**Results for crystals of space group R3m: minimum optical phonon frequency, elastic constant C13, transverse speed of sound and maximum zone-centre phonon frequency without LO shift**

The table lists the minimum optical phonon frequency, elastic constant C13, transverse speed of sound and maximum zone-centre phonon frequency without LO shift of 15 crystals of space group R3m. All values were calculated with PET-OMAD-S in UPET 0.3.1.

| crystal | min. optical phonon at Γ (cm⁻¹) | C13 (GPa) | transverse speed of sound (km/s) | max. phonon at Γ, no LO shift (cm⁻¹) |
|---|---|---|---|---|
| B5As2P3 | 95.46 | 52.74 | 5.5 | 775 |
| HfTaC2 | 90.86 | 139.74 | 2.4 | 720 |
| CdSnN2 | 67.33 | 77.43 | 2.4 | 648 |
| InBSbAs | 54.39 | 37.69 | 2.5 | 587 |
| BaTiO3 | 163.93 | 36.87 | 3.0 | 513 |
| In5As2PN2 | 23.18 | 47.89 | 2.1 | 512 |
| GaInAsN | 58.13 | 64.23 | 1.6 | 477 |
| TiCdP2 | 68.11 | 2.30 | 1.9 | 401 |
| Li2CdGe2Sn | 34.31 | 26.81 | 2.0 | 322 |
| ZnAlSbTe | 47.22 | 25.86 | 2.3 | 319 |
| In4SbP3 | 25.43 | 33.34 | 2.1 | 317 |
| AlCu2Ag | 53.15 | 75.92 | 1.8 | 274 |
| ZnCdSe2 | 42.45 | 36.80 | 1.9 | 210 |
| Hg5Te4Se | 12.38 | 29.51 | 1.2 | 160 |
| Hg2TeSe | 14.99 | 30.99 | 1.2 | 159 |

The crystals that contain selenium number 3. They have a mean transverse speed of sound of 1.4 km/s. For the rest it is 2.5 km/s. In most pairs of crystals, the one with the higher maximum zone-centre phonon frequency without LO shift also has the higher transverse speed of sound. GaInAsN and In4SbP3 break the tendency. With 477 cm⁻¹, the maximum zone-centre phonon frequency without LO shift of GaInAsN is higher than the 317 cm⁻¹ of In4SbP3. Its transverse speed of sound, 1.6 km/s, is lower than the 2.1 km/s of In4SbP3.